**Density and volume per atom of crystals of space group Pm-3m from calculation**

The following table gives the density and volume per atom for 17 crystals of space group Pm-3m. These values come from PBEsol calculations carried out in Quantum ESPRESSO.

```
crystal   density (g/cm³)  volume per atom (Å³)
Ta4C3N              14.85                10.818
ZrHf3N4             12.35                11.473
Hf3NbO8              9.97                10.494
Ti3TlN               8.36                14.376
Cd4SeS3              6.41                20.228
Zn4SO3               6.28                11.287
TeSe7                6.19                22.827
Y3GaN4               6.04                13.493
YTi3N                5.24                15.630
Sc4Sb3P              5.22                22.925
Sc3MoN               4.97                16.374
Mg3CdN               4.09                16.192
Rb3AgBr4             4.02                35.305
RbLi3I4              3.78                33.748
Cs3LiBr4             3.55                42.444
Li4Br3Cl             3.32                18.966
K3NaF4               2.59                17.363
```

Values of the volume per atom lie between 10.494 Å³, for Hf3NbO8, and 42.444 Å³, for Cs3LiBr4. The density mostly decreases as the volume per atom increases. Compared with Mg3CdN, TeSe7 has a larger volume per atom (22.827 Å³ against 16.192 Å³) but a higher density (6.19 g/cm³ against 4.09 g/cm³), contrary to the trend. Although TeSe7 has the larger volume per atom, its mean atomic mass of 85.05 u, compared with 39.87 u for Mg3CdN, gives it the higher density. A further exception involves Cd4SeS3 and YTi3N: Cd4SeS3 has the larger volume per atom (20.228 Å³ against 15.630 Å³ for YTi3N), while its density (6.41 g/cm³) is higher than that of YTi3N (5.24 g/cm³). Despite occupying more volume per atom, Cd4SeS3 has the higher density. Its atoms are heavier on average, at 78.10 u compared with 49.30 u for YTi3N. Separating the 3 crystals that contain bromine from the rest gives a mean volume per atom of 32.238 Å³ for this group and 16.945 Å³ for the remainder.